Computed defect formation energy, density of states near the Fermi level, maximum shift of a host atom and outward shift of the neighbours of rhodium vacancies in crystals that contain rhodium

This table holds defect formation energy, density of states near the Fermi level, maximum shift of a host atom and outward shift of the neighbours of 11 rhodium vacancies in crystals that contain rhodium. None of it is measured. I calculated everything with PBEsol in the unnamed code.

```
crystal    crystal structure                                                                               defect  defect formation energy (eV)  DOS within 0.4 eV of the Fermi level (states/eV per atom)  max. shift of a host atom (Å)  mean outward shift of neighbours (Å)
ThAlRh                 P-62m                                 Rh vacancy (next to 6 Al and 3 Th), cell of 26 atoms                          3.43                                                       0.70                          0.072                                   0.0
NiRhAs                P4/nmm                                                         Rh vacancy, cell of 23 atoms                          0.96                                                       0.35                          0.143                                   0.0
HfRh3             Cu3Au type                                                         Rh vacancy, cell of 31 atoms                          1.72                                                       0.97                          0.052                                   0.0
RhMo                    R-3m                 Rh vacancy, −1% biaxial strain in the (0001) plane, cell of 31 atoms                          3.07                                                       0.99                          0.031                                   0.0
PtRh                    R-3m                                                         Rh vacancy, cell of 31 atoms                          1.47                                                       1.55                          0.060                                   0.0
Zr2Rh                 I4/mcm                                                         Rh vacancy, cell of 23 atoms                          2.92                                                       1.29                          0.028                                   0.0
Al3CoRhRu               Amm2                                                         Rh vacancy, cell of 23 atoms                          2.55                                                       0.41                          0.085                                   0.0
Rh                  P6_3/mmc                                           Rh vacancy (site 2 of 2), cell of 35 atoms                          2.12                                                       1.47                          0.046                                   0.0
CoRh                 WC type                 Rh vacancy, +2% biaxial strain in the (0001) plane, cell of 35 atoms                          2.63                                                       1.30                          0.066                                   0.0
Rh3Si2                 P-3m1  Rh vacancy (11-fold site), −1% biaxial strain in the (0001) plane, cell of 29 atoms                          1.09                                                       0.27                          0.214                                  -0.1
TiMnRh2              Heusler                                                         Rh vacancy, cell of 31 atoms                          2.12                                                       0.52                          0.100                                  -0.1
```

The Rh vacancy in Rh3Si2 has the largest maximum shift of a host atom in the table, 0.214 Å. The Rh vacancy in Zr2Rh has the smallest, 0.028 Å. Crystals with a larger maximum shift of a host atom mostly have a lower density of states near the Fermi level. One exception: the Rh vacancy in PtRh has a larger maximum shift of a host atom than the Rh vacancy in RhMo, 0.060 Å against 0.031 Å, but its density of states near the Fermi level is higher, 1.55 states/eV per atom against 0.99 states/eV per atom.

Defect energies are for neutral defects, with atoms exchanged with the pure elements.